This memo collects calculated mean nearest-neighbour distance and surface energy for 11 films with (11-20) faces. The calculations were run with LDA in the unnamed plane-wave code.

<table>
<tr><th>crystal</th><th>crystal structure</th><th>film</th><th>mean nearest-neighbour distance (Å)</th><th>surface energy (J/m²)</th></tr>
<tr><td>CdSnTe2(11-20)</td><td>R-3m</td><td>8.6 Å</td><td>2.8351</td><td>0.400</td></tr>
<tr><td>GeSn(11-20)</td><td>NiAs type</td><td>9.7 Å</td><td>2.7884</td><td>0.735</td></tr>
<tr><td>CoPt(11-20)</td><td>R-3m</td><td>6.6 Å</td><td>2.4747</td><td>2.617</td></tr>
<tr><td>Al2InBSb4(11-20)</td><td>R3m</td><td>4.2 Å</td><td>2.4560</td><td>0.453</td></tr>
<tr><td>LaCo2Ge(11-20)</td><td>R-3m</td><td>8.1 Å</td><td>2.3951</td><td>1.644</td></tr>
<tr><td>InCuPI(11-20)</td><td>R3m</td><td>18.6 Å</td><td>2.3540</td><td>0.532</td></tr>
<tr><td>GaAlP2(11-20)</td><td>P3m1</td><td>3.8 Å</td><td>2.2704</td><td>0.822</td></tr>
<tr><td>Zr2SN2(11-20)</td><td>P6_3/mmc</td><td>7.1 Å</td><td>2.1639</td><td>1.786</td></tr>
<tr><td>HfWN2(11-20)</td><td>P-6m2</td><td>8.7 Å</td><td>2.0968</td><td>2.827</td></tr>
<tr><td>HfTiTaN3(11-20)</td><td>P3m1</td><td>9.2 Å</td><td>2.0650</td><td>2.930</td></tr>
<tr><td>TiMo3C2N2(11-20)</td><td>P-3m1</td><td>7.1 Å</td><td>2.0543</td><td>3.503</td></tr>
</table>

The mean nearest-neighbour distance and the surface energy mostly move in opposite directions. A crystal with a larger mean nearest-neighbour distance usually has a lower surface energy. Compare CoPt(11-20) and InCuPI(11-20): the mean nearest-neighbour distance is larger for CoPt(11-20) (2.4747 Å as opposed to 2.3540 Å), yet the surface energy of CoPt(11-20) is higher, at 2.617 J/m² against 0.532 J/m².

Another exception is GeSn(11-20) compared with Al2InBSb4(11-20). The mean nearest-neighbour distance of GeSn(11-20) is larger, at 2.7884 Å versus 2.4560 Å, but its surface energy (0.735 J/m²) is higher than that of Al2InBSb4(11-20) (0.453 J/m²). Of the crystals in the table, 4 contain nitrogen. Their mean surface energy is 2.761 J/m², while the remaining crystals average 1.029 J/m².